The table lists defect formation energy and maximum shift of a host atom for 15 point defects in crystals that contain molybdenum. All values were obtained from PET-OMat-S calculations in UPET 0.3.1.

```
crystal    crystal structure                                               defect  defect formation energy (eV)  max. shift of a host atom (Å)
HfMoCN                  P3m1                    C-on-N antisite, cell of 36 atoms                          1.85                          0.009
TaMo3N4                P-3m1                  Mo-on-Ta antisite, cell of 32 atoms                          0.75                          0.017
Al10WMo                 P312     W-on-Al antisite (site 5 of 5), cell of 36 atoms                          1.33                          0.035
TiNbMoSi6                 P2                  Ti-on-Nb antisite, cell of 36 atoms                         -0.08                          0.044
GaMo2C              P6_3/mmc                         Ga vacancy, cell of 31 atoms                          2.15                          0.048
TiMoC2                  R-3m                  Mo-on-Ti antisite, cell of 28 atoms                          2.36                          0.049
HfMo2            cubic Laves                         Mo vacancy, cell of 23 atoms                          2.68                          0.069
TaWMoP3                 P3m1  P vacancy (next to 3 Mo and 3 Ta), cell of 23 atoms                          3.43                          0.095
TaRuWMo                F-43m                  Ru-on-Mo antisite, cell of 32 atoms                          0.34                          0.109
HfMoC                   P3m1                         Mo vacancy, cell of 26 atoms                          3.72                          0.131
MoN                   P6_3mc                     B interstitial, cell of 33 atoms                          3.39                          0.230
Zr3Mo3Bi2                R32                     C interstitial, cell of 33 atoms                          0.32                          0.274
RuMoP                  P-62m            P vacancy (9-fold site), cell of 26 atoms                          3.87                          0.342
Mo3B2                 P4/mbm                     B interstitial, cell of 31 atoms                          2.47                          0.372
CrAlMo                  I4mm                     C interstitial, cell of 28 atoms                          0.25                          0.581
```

In this set, defect formation energy and maximum shift of a host atom appear unrelated. The largest maximum shift of a host atom in the table belongs to the C interstitial in CrAlMo (0.581 Å), the smallest to the C-on-N antisite in HfMoCN (0.009 Å).

The defects considered are neutral. Their energies are given for atoms exchanged with the pure elements.